**Table of mean nearest-neighbour distance, surface energy and work function for films with (111) faces**

The table lists the mean nearest-neighbour distance, surface energy and work function of 10 films with (111) faces, as calculated with PBEsol in VASP 6.6.1.

```
crystal     crystal structure    film  mean nearest-neighbour distance (Å)  surface energy (J/m²)  work function (eV)
LaB6(111)               Pm-3m  11.9 Å                                1.832                   1.80               4.054
NiSi2(111)           fluorite   9.3 Å                                2.306                   1.21               4.533
Fe(111)                   bcc   6.4 Å                                2.343                   3.20               4.137
Ni3Ge(111)         Cu3Au type  10.2 Å                                2.468                   1.95               4.980
Fe3W(111)          Cu3Au type   6.2 Å                                2.488                   3.12               5.283
LuGa3(111)         Cu3Au type   4.8 Å                                2.668                   1.15               3.579
AgW3(111)          Cu3Au type   6.9 Å                                2.728                   2.78               5.283
CdPt3(111)         Cu3Au type   9.2 Å                                2.766                   1.46               5.111
Mg3Cd(111)         Cu3Au type   7.6 Å                                3.103                   0.64               3.920
Mg3Bi(111)         Cu3Au type  15.8 Å                                3.185                   0.53               3.688
```

With 3.20 J/m², the surface energy of Fe(111) is the highest in the table. That of Mg3Bi(111), 0.53 J/m², is the lowest. As a rule, crystals whose work function is larger also have a higher surface energy. An exception is formed by CdPt3(111) and Fe(111): CdPt3(111) has the larger work function (5.111 eV against 4.137 eV), yet its surface energy is lower (1.46 J/m² against 3.20 J/m²).